**Crystals that contain vanadium: calculated density and mean nearest-neighbour distance**

For 11 crystals that contain vanadium, the density and mean nearest-neighbour distance given below were computed with VASP at the PW91 level. The mean atomic mass is fixed by the chemical formula and therefore does not depend on the calculations.

| crystal | density (g/cm³) | mean atomic mass (u) | mean nearest-neighbour distance (Å) |
|---|---|---|---|
| Li2VF6 (P-31m) | 3.168 | 20 | 1.9136 |
| Na2VZnO4 (P-6m2) | 3.516 | 28 | 1.9570 |
| VSi2 (P6_222) | 4.614 | 36 | 2.4931 |
| V6PN2 (P312) | 5.632 | 41 | 2.0383 |
| V3Si (Pm-3n) | 5.770 | 45 | 2.4217 |
| VSnPbC (P3m1) | 7.558 | 97 | 2.2363 |
| V3Sb (Pm-3n) | 7.581 | 69 | 2.5410 |
| VWN2 (P3m1) | 9.527 | 66 | 1.9056 |
| V3Au (Pm-3n) | 10.031 | 87 | 2.5091 |
| VRh3 (Cu3Au type) | 10.847 | 90 | 2.6901 |
| VOs2Si (Heusler) | 14.180 | 115 | 2.5950 |

The mean nearest-neighbour distance ranges from 1.9056 Å for VWN2 to 2.6901 Å for VRh3. In general, the mean nearest-neighbour distance is larger where the density is higher, although the relation is not strict. One departure from the trend concerns VWN2 and VSi2: the density of VWN2 is higher (9.527 g/cm³ versus 4.614 g/cm³), yet its mean nearest-neighbour distance (1.9056 Å) is smaller than that of VSi2 (2.4931 Å).